Crystals of four elements and their calculated elastic constant C12, elastic constant C44 and effective electron mass

Calculated values of the elastic constant C12, elastic constant C44 and effective electron mass are reported for 11 crystals of four elements. All calculations were performed with the unnamed code at the PBE level. It should be kept in mind that such calculations do not show whether every one of these crystals can be made. Some of them exist only on paper.

```
crystal     structure  C12 (GPa)  C44 (GPa)  electron mass (mₑ)
BaHfAl2O6      P4/mmm        162      135.3               0.563
Sc2AlInO6          R3        150       74.7               0.495
Ca2ZrTiO6      P4/mmm        131       75.2               0.621
ZnGaTlO4          R3m        109       47.5               0.111
LaTi2AuO6      P4/mmm        100       40.4               0.419
Sr2GaSbO6      P4/mmm         81       84.2               0.172
AlGaAg2Se4        I-4         44       22.8               0.089
RbLuSO            R3m         40       24.6               0.362
BeCd2Se2S       I-4m2         27       29.3               0.136
RbKSn2O3         R-3m         20       13.1               0.326
GaInHgTe4         I-4         13       18.7               0.079
```

The upper end of the elastic constant C12 range is occupied by BaHfAl2O6 (162 GPa) and the lower end by GaInHgTe4 (13 GPa). Crystals with a higher elastic constant C12 tend to show a higher elastic constant C44 as well. One counterexample is found in Sc2AlInO6, whose elastic constant C12 is higher than that of Sr2GaSbO6 (150 GPa against 81 GPa) while its elastic constant C44 is lower (74.7 GPa against 84.2 GPa). A similar exception is presented by AlGaAg2Se4 and BeCd2Se2S. For AlGaAg2Se4, a higher elastic constant C12 was calculated (44 GPa, compared with 27 GPa for BeCd2Se2S), but the elastic constant C44 obtained for AlGaAg2Se4 (22.8 GPa) is lower than that of BeCd2Se2S, which amounts to 29.3 GPa. Averaged over the 8 crystals that contain oxygen, the elastic constant C12 amounts to 99 GPa. The average over the rest of the table is 28 GPa.